Calculated work function and density of states near the Fermi level of films that contain lanthanum

This table collects PBEsol results for the work function and density of states near the Fermi level of 10 films that contain lanthanum. I performed the calculations with the unnamed code.

```
crystal          crystal structure                     film  work function (eV)  DOS within 0.2 eV of the Fermi level (states/eV per atom)
La3H4N2(111)                     –   10 Å, N at the surface               4.082                                                       0.35
La2Lu3(0001)                     –  13 Å, La at the surface               3.227                                                       1.80
Th3LaNi4(100)                    –  14 Å, La at the surface               2.343                                                       1.05
La2BC3(001)                      –   13 Å, B at the surface               5.751                                                       0.47
LaYSe2(110)                      –    8 Å, Y at the surface               3.040                                                       0.61
SrLa(11-20)                WC type                    7.7 Å               2.659                                                       1.88
LaBi2(110)                    Cmce                    9.2 Å               3.518                                                       0.81
La2Lu3Sc(11-20)                  –  11 Å, Sc at the surface               3.273                                                       1.87
LaMg2Zn2(100)               I4/mmm                    6.5 Å               3.356                                                       0.91
La3H4I2(111)                     –   10 Å, I at the surface               4.176                                                       0.29
```

At the upper end of the work function values lies La2BC3(001) with 5.751 eV. At the lower end lies Th3LaNi4(100) with 2.343 eV. I observe a tendency for the work function to decrease as the density of states near the Fermi level increases, with some exceptions. An exception: La2Lu3Sc(11-20) has a higher density of states near the Fermi level than Th3LaNi4(100) (1.87 states/eV per atom against 1.05 states/eV per atom), yet its work function of 3.273 eV is larger than the 2.343 eV of Th3LaNi4(100). LaMg2Zn2(100) is a further exception: its density of states near the Fermi level is higher than that of LaYSe2(110) (0.91 states/eV per atom against 0.61 states/eV per atom), yet its work function is larger than that of LaYSe2(110) (3.356 eV against 3.040 eV).